# Densities of states near the Fermi level across a set of crystals that contain silicon

For 9 crystals that contain silicon, we calculated the densities of states near the Fermi level with PW91 in VASP 6.6.1, and the results are listed in the table. Before these calculations, the structures had been relaxed with PBE, which is not the method used for the values here. The mean atomic mass in the table is not a calculated result. It follows directly from the chemical formula.

| crystal | mean atomic mass (u) | DOS within 0.2 eV of the Fermi level (states/eV per atom) |
|---|---|---|
| LaCdNiSi (Cmmm) | 84.5 | 0.718 |
| TaSi2 (P6_222) | 79.0 | 0.340 |
| TiTaSi2Ge2 (F222) | 71.7 | 0.303 |
| ZrTiSi2 (Pmn2_1) | 48.8 | 0.301 |
| Ni2SiGe (P2_1/m) | 54.5 | 0.287 |
| NiPdSiGe (Pmn2_1) | 66.5 | 0.275 |
| Si2GeC (P3m1) | 35.2 | 0.244 |
| SiC (Cm) | 20.0 | 0.168 |
| Si3Ge2C (Imm2) | 40.3 | 0.082 |

If we sort the table by density of states near the Fermi level, LaCdNiSi comes out on top with 0.718 states/eV per atom and Si3Ge2C at the bottom with 0.082 states/eV per atom. As a rule, the crystals with a higher mean atomic mass also have a higher density of states near the Fermi level, though the rule is not strict. NiPdSiGe and ZrTiSi2 run against this: NiPdSiGe has the higher mean atomic mass (66.5 u against 48.8 u), yet its density of states near the Fermi level is lower (0.275 states/eV per atom against 0.301 states/eV per atom). Averaged over the 3 crystals that contain carbon, the density of states near the Fermi level is 0.165 states/eV per atom, compared with 0.371 states/eV per atom for the remaining ones.